### Calculated formation energy, effective hole mass and band gap for crystals that contain oxygen

For 8 crystals that contain oxygen we calculated the formation energy, effective hole mass and band gap with PBEsol in VASP 6.6.1, and the table collects the results. The mean atomic mass is not a calculated result. It follows directly from the formula.

\begin{tabular}{lrrrrr}
\hline
crystal & structure & formation energy (eV/atom) & mean atomic mass (u) & hole mass (mₑ) & band gap (eV) \\
\hline
LiAuO & Cmme & -0.937 & 73.3 & 0.39 & 1.142 \\
TaPb2BiO6 & Pmm2 & -1.743 & 90.0 & 1.39 & 1.350 \\
LiO & P-62m & -1.479 & 11.5 & 1.44 & 1.887 \\
LaPb2PO6 & Fm-3m & -2.047 & 68.0 & 0.44 & 2.033 \\
Zr2SiGeO8 & Pm & -2.780 & 34.3 & 1.85 & 2.319 \\
ScSb5O12 & R-3m & -1.662 & 47.0 & 1.31 & 3.002 \\
BaGaBH2O3 & P6\_3/m & -1.779 & 33.5 & 1.81 & 3.415 \\
BaSrNb4O12 & P2/m & -2.952 & 43.8 & 1.18 & 3.620 \\
\hline
\end{tabular}

If you scan the band gap column, the top value belongs to BaSrNb4O12 with 3.620 eV and the bottom value to LiAuO with 1.142 eV. In general, a higher formation energy comes with a smaller band gap in this table, with some exceptions. One pair that breaks the pattern is ScSb5O12 and LaPb2PO6. The formation energy of ScSb5O12 is -1.662 eV/atom and that of LaPb2PO6 is -2.047 eV/atom, yet the band gap of ScSb5O12, 3.002 eV, is larger than the 2.033 eV of LaPb2PO6. One caution: from calculations like these we cannot tell whether all of these crystals can be made, and some of them exist only on paper.